Maximum gap near the Fermi level and defect formation energy across point defects in crystals that contain phosphorus

The table lists the maximum gap near the Fermi level and defect formation energy of 17 point defects in crystals that contain phosphorus, all calculated with r2SCAN in the unnamed plane-wave code.

| crystal | crystal structure | defect | max. gap near the Fermi level (eV) | defect formation energy (eV) |
|---|---|---|---|---|
| Ga6AsP5 | P3m1 | O interstitial, cell of 37 atoms | 1.1 | -1.2 |
| Al2InAs2P | P3m1 | P-on-As antisite (next to 4 Al), cell of 54 atoms | 1.8 | -0.1 |
| In4AsP3 | P3m1 | P-on-As antisite, cell of 32 atoms | 0.8 | 0.0 |
| GaIn2P3 | P3m1 | In-on-Ga antisite (site 2 of 2), cell of 36 atoms | 1.0 | 0.1 |
| Al5Ga2InAs2P6 | P1 | As-on-P antisite (site 6 of 6), cell of 32 atoms | 1.8 | 0.2 |
| Al5GaP6 | Cm | Ga-on-Al antisite (site 3 of 5), cell of 48 atoms | 1.9 | 0.5 |
| AlIn3P4 | P-43m | In-on-Al antisite, cell of 32 atoms | 1.6 | 0.7 |
| Al4AsP3 | Amm2 | Cu interstitial, cell of 33 atoms | 1.6 | 2.1 |
| Ga2In6As7P | Pm | As-on-In antisite (site 4 of 6), cell of 32 atoms | 0.2 | 2.1 |
| Ga3PO7 | R3m | O interstitial, cell of 34 atoms | 3.1 | 2.3 |
| CuP2 | P2_1/c | P vacancy (4-fold site), cell of 23 atoms | 0.6 | 2.6 |
| AlP | zinc blende | P vacancy, cell of 53 atoms | 1.3 | 3.3 |
| Ga2AsP | R3m | P vacancy, cell of 27 atoms | 1.0 | 4.1 |
| Ca2Be4As3P | Cm | P vacancy, cell of 49 atoms | 1.3 | 4.3 |
| NbPO5 | P4/nmm | O vacancy (next to 1 P), cell of 27 atoms | 2.8 | 4.9 |
| BP | zinc blende | B interstitial, cell of 55 atoms | 1.0 | 6.0 |
| BPO4 | I-4 | B vacancy, cell of 47 atoms | 6.5 | 11.9 |

Knowing the maximum gap near the Fermi level of a crystal here tells little about its defect formation energy. At the top of the range in defect formation energy stands the B vacancy in BPO4 with 11.9 eV. At the bottom stands the O interstitial in Ga6AsP5 with -1.2 eV. Of the crystals in the table, 3 contain oxygen. Their mean defect formation energy is 6.4 eV, against 1.8 eV for the remainder.